For 15 crystals of space group Pm, the lattice parameter b and volume per atom were calculated with PET-MAD-S 1.6+D3(BJ), using UPET. The values are given in the table below. The mean atomic mass is included for reference. It is obtained from the formula, not from the calculations.

```
crystal      b (Å)  mean atomic mass (u)  volume per atom (Å³)
ScAlB2N4     2.888                 18.70                 8.483
TaSbO5       3.819                 54.67                13.640
Mo4TeSe2S5   3.241                 69.14                19.468
Al2GaInP4    3.912                 45.30                21.390
PtSnSe2S2    3.723                 89.31                22.155
Al3Ga2InAs6  4.038                 65.40                23.381
ZrHf3Se3S5   3.688                 85.33                23.537
GaInS2       3.704                 62.17                23.648
GaInAsP      4.056                 72.61                23.772
Mg4Se3S      4.154                 45.77                24.986
Ga8Te3Se3S2  3.844                 77.60                25.906
GaInSe2      3.873                 85.62                26.676
GaIn3Se4     3.950                 91.26                27.940
ZnPb3SeS3    4.125                107.77                30.311
GaInTe2      4.177                109.94                32.693
```

As a rule, the crystals with the higher mean atomic mass are also those with the larger volume per atom. An exception is found in PtSnSe2S2 and Mg4Se3S: PtSnSe2S2 has the higher mean atomic mass of the two (89.31 u against 45.77 u), yet its volume per atom is smaller than that of Mg4Se3S (22.155 Å³ against 24.986 Å³). The 3 crystals that contain aluminium have a mean volume per atom of 17.751 Å³, the others one of 24.561 Å³. Along GaInS2 23.648 Å³, GaInSe2 26.676 Å³, GaInTe2 32.693 Å³, where only one element moves down its group, each step is accompanied by a rise in the volume per atom.